Crystals of two elements: bulk moduli

For 7 crystals of two elements, I calculated the bulk moduli with PBE+SOC, using the unnamed code. The values are collected below. Note that the mean atomic mass column comes from the chemical formula, not from the calculations.

| crystal | structure | mean atomic mass (u) | bulk modulus (GPa) |
|---|---|---|---|
| PbF2 | fluorite | 82 | 67 |
| PdIn | CsCl type | 111 | 110 |
| NiSb | NiAs type | 90 | 111 |
| LaN | rock salt | 76 | 121 |
| InN | zinc blende | 64 | 122 |
| PtAl2 | fluorite | 83 | 130 |
| TaC | rock salt | 96 | 324 |

PbF2 shows the lowest bulk modulus (67 GPa), and TaC the highest (324 GPa). In this set of crystals, the bulk modulus and the mean atomic mass do not appear to be related in any clear way.